## A comparison of density, density of states near the Fermi level and volume per atom across crystals that contain germanium

Calculations with r2SCAN in the unnamed code provide the density, density of states near the Fermi level and volume per atom of 17 crystals that contain germanium, which are set out in the table below.

```
crystal	density (g/cm³)	DOS within 0.2 eV of the Fermi level (states/eV per atom)	volume per atom (Å³)
Si3Ge4C (R3m)	4.2	0.06	18.939
SiGe (Iba2)	4.3	0.07	19.591
Si3Ge2SnC2 (P3m1)	4.5	0.08	17.006
Si2GeSnC2 (Imm2)	5.1	0.22	14.758
LaSi2Ge2 (P-3m1)	5.2	0.52	21.713
In2GeTe2S2 (I-4m2)	5.5	0.28	26.623
Si3Ge3Pb2C2 (R3m)	6.1	0.18	20.035
Zn3GeO4 (P4/mmm)	6.5	0.06	10.694
V3GeN (Cmcm)	6.8	0.70	11.726
Ni3PdSi3Ge (Pm)	7.0	0.30	12.997
Ge5Pb3 (R3m)	7.2	0.33	28.434
Co3PdSi3Ge (Pm)	7.3	0.27	12.599
GePb4C3 (P3m1)	9.0	0.22	21.623
TaNb2Ge6 (C222)	9.2	0.37	16.117
MnRh2Ge (Heusler)	10.1	0.30	13.749
NiIrGe (P4/nmm)	13.6	0.89	13.155
TaWGe (I4mm)	15.0	0.66	16.149
```

In most cases, a crystal whose density of states near the Fermi level is higher than that of another also has the higher density of the two, though some pairs depart from this pattern. An exception can be seen in LaSi2Ge2 compared with GePb4C3, since LaSi2Ge2 has a higher density of states near the Fermi level (0.52 states/eV per atom as opposed to 0.22 states/eV per atom) but a lower density (5.2 g/cm³ as opposed to 9.0 g/cm³). Of all the crystals listed, TaWGe shows the highest density (15.0 g/cm³), while the lowest density belongs to Si3Ge4C (4.2 g/cm³).